The maximum gap near the Fermi level and maximum atomic spin moment of 7 point defects in crystals that contain fluorine were obtained from BLYP calculations run in SIESTA, and the results are tabulated here. Structural relaxation had been done beforehand with PBEsol.

| crystal | crystal structure | defect | max. gap near the Fermi level (eV) | max. spin moment of an atom (μB) |
|---|---|---|---|---|
| NiF2 | P4_2/mnm | Au-doped, cell of 24 atoms | 0.290 | 1.71 |
| PdF4 | I4_1md | Co-doped, cell of 30 atoms | 0.337 | 0.65 |
| NiPtF6 | R-3 | Ni vacancy, cell of 31 atoms | 0.898 | 1.67 |
| Li2MnF5 | C2/c | Pt-doped, cell of 32 atoms | 0.975 | 3.55 |
| CrF3 | R-3c | H interstitial, cell of 33 atoms | 1.145 | 2.93 |
| BaAlBO3F2 | P-62c | K-doped, cell of 48 atoms | 6.582 | 0.07 |
| AlF3 | ReO3 type | F interstitial, cell of 33 atoms | 7.263 | 0.79 |

Of the crystals in the table, Pt-doped Li2MnF5 had the largest maximum atomic spin moment, at 3.55 μB, and K-doped BaAlBO3F2 the smallest, at 0.07 μB. The maximum atomic spin moment and the maximum gap near the Fermi level appeared unrelated across the table.